Here you will find 16 films that contain zinc with their surface energy and band gap, each value calculated using PBEsol as implemented in SIESTA.

```
crystal           crystal structure    film  surface energy (J/m²)  band gap (eV)
MgZnF4(100)                 P-42_1m   4.7 Å                   0.79            5.0
Mg2Zn3S5(11-20)                 R3m   5.8 Å                   0.63            3.1
Zn5Se4S(100)                  I-4m2   4.0 Å                   0.43            2.9
MgZn2HgS4(11-20)               P3m1   3.9 Å                   0.45            2.8
ZnCdSeS(11-20)                  R3m   4.1 Å                   0.43            2.6
ZnCdSe2(11-20)                  R3m   4.1 Å                   0.34            2.4
ZnSe(110)               zinc blende   6.1 Å                   0.54            2.2
CaZn2Sb2(11-20)               P-3m1   4.4 Å                   0.56            1.5
Mg2ZnCdO4(110)                 P4mm   8.8 Å                   0.80            1.3
ZnO(001)                  rock salt   6.4 Å                   1.02            1.0
ZnCdO2(11-20)                  P3m1  13.5 Å                   0.89            0.6
TiZn(110)                 CsCl type   6.6 Å                   2.37            0.0
BaZn2Sn2(100)                P4/nmm   9.5 Å                   0.81            0.0
Zr2ZnNiGe2(010)                Immm   7.7 Å                   2.24            0.0
ZnCu2(100)                   I4/mmm   6.6 Å                   2.14            0.0
LaZn2(110)                     Imma   5.9 Å                   1.52            0.0
```

As a rough rule in this set, the higher the surface energy, the smaller the band gap, with some pairs breaking the pattern. A case that breaks the pattern is MgZnF4(100). Its surface energy of 0.79 J/m² is higher than the 0.34 J/m² of ZnCdSe2(11-20), and yet its band gap, at 5.0 eV, is larger than the 2.4 eV of ZnCdSe2(11-20). For the 4 entries that contain selenium, the surface energy averages 0.43 J/m². For all other entries the average is 1.19 J/m².